For 6 crystals of space group Pm-3m that contain iodine, the table gives the lattice parameter a and bulk modulus, all calculated in VASP 6.6.1 at the PBE level.

\begin{tabular}{lrr}
\hline
crystal & a (Å) & bulk modulus (GPa) \\
\hline
Ca3PI3 & 6.2045 & 31.28 \\
Hg3SI & 5.4032 & 27.18 \\
Li4I3Cl & 5.8551 & 21.35 \\
Na4ICl3 & 5.9511 & 21.04 \\
Na3SI & 5.3193 & 18.83 \\
Na4I3Cl & 6.3728 & 16.99 \\
\hline
\end{tabular}

The largest lattice parameter a in the table belongs to Na4I3Cl, at 6.3728 Å, and the smallest lattice parameter a belongs to Na3SI, at 5.3193 Å. Sorting by lattice parameter a doesn't bring the bulk modulus into any clear order here. The 3 crystals that contain chlorine have a mean lattice parameter a of 6.0597 Å, the others one of 5.6423 Å.